# Table of crystals that contain oxygen with net spin moments per atom

The following table holds net spin moments per atom of 17 crystals that contain oxygen, as computed with HSE06 in VASP. Before these calculations, another method, r2SCAN, relaxes the crystal structures. Unlike the other columns, the mean atomic mass is read off the formula rather than computed.

| crystal | mean atomic mass (u) | net moment per atom (μB) |
|---|---|---|
| HfTi2TaO8 (Imm2) | 48.6 | 0.083 |
| Hf2FeNiO6 (R3) | 56.8 | 0.600 |
| SrRuO3 (cubic perovskite) | 47.3 | 0.399 |
| HfVO4 (P-4m2) | 48.9 | 0.167 |
| TaNb2VO8 (Cmm2) | 45.5 | 0.333 |
| CdCoO2 (P4/mmm) | 50.8 | 0.750 |
| BaCoO3 (P6_3/mmc) | 48.9 | 0.200 |
| HfTi2TaO8 (C2/m) | 48.6 | 0.083 |
| TaFeO4 (Cmcm) | 50.1 | 0.833 |
| Li7Mn4IrO12 (C2) | 27.2 | 0.583 |
| MnNi2O4 (spinel) | 33.8 | 1.000 |
| Hf2TiNbO8 (Cmm2) | 52.1 | 0.083 |
| TiVO4 (I4_1md) | 27.1 | 0.167 |
| Y2NiO4 (I4/mmm) | 42.9 | 0.286 |
| Sr2CrPbO6 (Fm-3m) | 53.0 | 0.200 |
| Mn3TeO6 (R-3) | 38.8 | 1.500 |
| CaMnO2 (Pmmn) | 31.8 | 1.250 |

The mean atomic mass and the net spin moment per atom vary here without any clear connection. We split the table: 4 crystals contain manganese and average 1.083 μB for the net spin moment per atom, the remaining ones 0.322 μB.